Using PBE in GPAW 26.7.0, we computed the volume per atom and density of 8 crystals of space group P-6m2 that contain hydrogen. The table summarizes what came out.

| crystal | volume per atom (Å³) | density (g/cm³) |
|---|---|---|
| V4Ge3SnH4 | 11.25 | 6.70 |
| Cs3HBr2 | 45.33 | 3.42 |
| V4GeSn3H4 | 12.34 | 7.14 |
| VGeH | 10.68 | 6.46 |
| BaScGeH | 23.07 | 4.61 |
| BaScSiH | 22.74 | 3.86 |
| BaYSiH | 25.25 | 4.20 |
| VSnH | 12.87 | 7.34 |

Sorting by density and by volume per atom gives broadly opposite orders, since crystals with a higher density tend to have a smaller volume per atom. VSnH and VGeH go against this tendency. The density of VSnH (7.34 g/cm³) is higher than that of VGeH (6.46 g/cm³), yet its volume per atom (12.87 Å³) is larger than the volume per atom of VGeH (10.68 Å³). The larger volume per atom of VSnH would by itself lower its density relative to VGeH. It is outweighed by the mass of the atoms: 56.9 u on average for VSnH, 41.5 u for VGeH. That is why VSnH ends up denser. For the 4 crystals that contain vanadium, the mean volume per atom comes to 11.79 Å³. For all others it comes to 29.10 Å³. The largest volume per atom in the table belongs to Cs3HBr2, and the smallest volume per atom belongs to VGeH.